### Calculated density, shear modulus, bulk modulus and Debye temperature of crystals that contain strontium

Below are the density, shear modulus, bulk modulus and Debye temperature of 18 crystals that contain strontium, each obtained from a PBEsol calculation in VASP.

```
crystal             density (g/cm³)  shear modulus (GPa)  bulk modulus (GPa)  elastic Debye temperature (K)
BaSrTaAlO6 (F-43m)            7.226                  111              179.82                          561.9
SrCaSn2O6 (Fm-3m)             5.789                   90              159.06                          553.3
BaSrScTaO6 (F-43m)            6.707                   99              164.28                          532.7
SrZn2N2 (P-3m1)               6.176                   83              122.15                          509.6
BaSrHf2O6 (Cmmm)              8.081                  103              166.26                          490.3
Sr2ZnTeO6 (Fm-3m)             6.137                   72              140.25                          488.3
Sr3ZnO4 (Pm-3m)               5.272                   60              101.32                          448.9
Sr3CdO4 (Pm-3m)               5.718                   59              100.56                          423.0
SrO (NiAs type)               5.167                   49               90.27                          397.8
SrCaS2 (P4/mmm)               3.227                   37               56.86                          386.0
SrZn2P2 (P-3m1)               4.672                   44               70.92                          375.6
Sr3PN (Pm-3m)                 4.053                   43               53.66                          362.8
Sr3CaSe4 (Pm-3m)              4.457                   30               46.90                          280.3
SrSiAs2 (I-42d)               4.451                   20               49.09                          243.5
SrTaNiAs2 (I-4m2)             7.881                   28               77.69                          230.8
SrSbH (R3m)                   4.612                   15               30.11                          205.4
KSrIn3P4 (P-43m)              3.729                    9               42.71                          165.9
CsSrBrCl2 (P4mm)              3.260                    8               18.97                          158.2
```

CsSrBrCl2 sits at the bottom in Debye temperature with 158.2 K. BaSrTaAlO6 sits at the top with 561.9 K. In most cases, the shear modulus is higher where the Debye temperature is higher. SrCaSn2O6 has a higher Debye temperature than BaSrHf2O6 (553.3 K against 490.3 K). Its shear modulus is nevertheless lower: 90 GPa against 103 GPa. Of the listed crystals, 8 contain oxygen. Their mean Debye temperature is 487.0 K, against 291.8 K for the remainder.